The table lists the calculated mean nearest-neighbour distance and density of 19 crystals that contain aluminium, obtained with MACE-MPA-0 in MACE.

```
crystal       structure  mean nearest-neighbour distance (Å)  density (g/cm³)
AlPS4               I-4                                 2.11            2.201
Al6Ni              R-3m                                 2.68            3.408
YAlGa2P4             Pm                                 2.41            3.408
Al3SbAsP             Cm                                 2.44            3.535
Al2Ga3InP6         P3m1                                 2.39            3.584
Al4Cu              R-3m                                 2.70            3.695
Al2Ga2SiCO2        P3m1                                 1.99            3.803
Sc3Al2N5           Immm                                 2.13            4.130
AlBAs2       I2_12_12_1                                 2.22            4.218
AlGaIn2AsP3        Amm2                                 2.46            4.227
Al3BiAsP           Imm2                                 2.48            4.385
AlGa4InAs6           Cm                                 2.49            4.899
MnAl          CsCl type                                 2.57            5.192
YAlO3              R-3c                                 1.98            5.244
Ba2AlSbO6        P4/mmm                                 2.16            6.451
LuAlO3              R3m                                 1.94            7.296
Hf3V2Al3       P6_3/mcm                                 2.71            8.561
AlCoAgPt          F-43m                                 2.67           11.066
TaAlOs2         Heusler                                 2.69           16.357
```

No clear relation between density and mean nearest-neighbour distance appears in these data.